Calculations with PBEsol in VASP 6.6.1 gave the Fermi velocity, lattice parameter a and formation energy shown here. The table contains 6 crystals with the zinc-blende structure that contain arsenic. The mean atomic mass follows directly from the formula of each crystal.

| crystal | mean atomic mass (u) | mean Fermi velocity (×10⁵ m/s) | a (Å) | formation energy (eV/atom) |
|---|---|---|---|---|
| ZrAs | 83.1 | 4.374 | 5.99 | −0.3969 |
| BiAs | 142.0 | 6.064 | 6.60 | 0.2935 |
| AsTe | 101.3 | 7.047 | 6.53 | 0.4719 |
| SnAs | 96.8 | 4.803 | 6.34 | 0.1648 |
| MnAs | 64.9 | 4.913 | 5.51 | 0.3132 |
| NiAs | 66.8 | 6.719 | 5.22 | 0.0733 |

The largest value of the lattice parameter a is 6.60 Å, for BiAs. The smallest is 5.22 Å, for NiAs. As a rule, a higher mean atomic mass comes with a larger lattice parameter a. The trend is clear but not strict. NiAs and MnAs form an exception. The mean atomic mass of NiAs is 66.8 u, against 64.9 u for MnAs. The lattice parameter a of NiAs is 5.22 Å, which is smaller than the 5.51 Å of MnAs.